The table below lists the mean nearest-neighbour distance and band gap of 12 crystals of space group P2_1/c, all calculated with PBEsol in GPAW 26.7.0.

| crystal | mean nearest-neighbour distance (Å) | band gap (eV) |
|---|---|---|
| CaMgTe4 | 2.849 | 1.37 |
| BaSnS2 | 2.692 | 1.62 |
| CaGa2As2 | 2.585 | 0.90 |
| CuTe2I | 2.544 | 0.78 |
| HfTiSi2 | 2.506 | 0.00 |
| PdPtAs4 | 2.453 | 0.00 |
| NiPtGe2 | 2.388 | 0.00 |
| CsBSe3 | 2.356 | 1.59 |
| MnRhS4 | 2.237 | 0.00 |
| WMoC | 2.089 | 0.00 |
| CoNiF4 | 1.991 | 0.38 |
| TiO2 | 1.917 | 2.21 |

In this table, band gap and mean nearest-neighbour distance show no clear relation to each other.

As is typical for PBEsol, the calculated band gaps tend to be smaller than measured values.